# Notes on mean nearest-neighbour distance and density of crystals that contain niobium

I ran PBEsol calculations in GPAW for 9 crystals that contain niobium and collected their mean nearest-neighbour distance and density in the table below. The mean atomic mass in the table is not a calculated result. It follows from the formula.

```
crystal	structure	mean nearest-neighbour distance (Å)	mean atomic mass (u)	density (g/cm³)
HfNb4C3	P6_3/mmc	2.3009	73	9.1
NbMoCN	P3m1	2.1771	54	8.6
NbZn2BiN4	Pm	1.9958	61	7.8
Nb5Si3	P6_3/mcm	2.5934	69	7.2
Sr2NbSnO6	P4/mmm	2.1842	48	6.1
NbSi2	P6_422	2.5730	50	5.7
TaNbP8	P4/mmm	2.2937	52	5.3
TiNbSi4	F222	2.5358	42	5.0
Ti3NbSi8	Cm	2.4918	38	4.5
```

- I get the highest density for HfNb4C3, at 9.1 g/cm³, and the lowest density for Ti3NbSi8, at 4.5 g/cm³.
- As a rule in this table, a higher density goes together with a higher mean atomic mass.
- NbMoCN and Nb5Si3 go against this. NbMoCN has the higher density of the two, 8.6 g/cm³ compared with 7.2 g/cm³, but its mean atomic mass, 54 u, is lower than the 69 u of Nb5Si3.
- Why Nb5Si3 is less dense than NbMoCN despite its heavier atoms: each atom takes up more room (15.922 Å³ against 10.417 Å³). As density is mean atomic mass over volume per atom, this is the whole explanation.
- Averaged over the 4 crystals that contain silicon, the density is 5.6 g/cm³. For the rest it is 7.4 g/cm³.